### A table of band gaps for crystals of space group Cmmm that contain oxygen

For this table we took 11 crystals of space group Cmmm that contain oxygen and ran PBEsol calculations in ABINIT to get their band gaps. The mean atomic mass column came from the formulas, not from the calculations.

```
crystal,band gap (eV),mean atomic mass (u)
ZrSiO4,1.39,31
SiTeO4,0.25,37
TiSn3O8,1.83,44
TaPO4,0.00,46
HfSiSn2O8,2.15,48
ScTaO4,2.65,48
SnTeO4,0.60,52
TaAsO4,0.84,53
TaSbO4,0.92,61
Hf3SnO8,2.10,65
Ir3RuO8,0.00,67
```

- In the series TaPO4 0.00 eV, TaAsO4 0.84 eV, TaSbO4 0.92 eV, where only one element changed down a group, the band gap went up each time.
- The mean atomic masses and band gaps in the table did not line up in any clear way.
- When we split the table, the 4 crystals that contain tin averaged a band gap of 1.67 eV and the rest one of 0.86 eV.